This table gives the refractive index, Young's modulus, minimum direct gap and elastic constant C13 of 6 crystals that contain sulfur. Every value was computed with PBEsol using the unnamed code. Calculations of this kind do not show whether all of these crystals can be made. Some exist only on paper.

```
crystal            long-wavelength refractive index  Young's modulus (GPa)  minimum direct gap (eV)  C13 (GPa)
KMg2GaS4 (I-42m)                                2.2                     44                     2.60       34.8
Mg4CdSe2S3 (R3m)                                2.2                     45                     2.06       38.3
MgBe3SeS3 (R3m)                                 2.3                     96                     2.27       38.2
TeSO6 (R-3)                                     2.5                    312                     1.50       96.7
AlAuS2 (P6_3/mmc)                               2.8                     84                     1.65       55.6
Ga2SiS (I-42d)                                  3.5                     94                     1.36       48.3
```

Mean refractive index: 2.2 for the 3 crystals that contain magnesium, 2.9 for the others. Crystals with a larger minimum direct gap mostly have a lower refractive index, though there are exceptions. MgBe3SeS3 and Mg4CdSe2S3 run against this tendency: MgBe3SeS3 has the larger minimum direct gap of the two (2.27 eV against 2.06 eV), yet its refractive index is higher (2.3 against 2.2).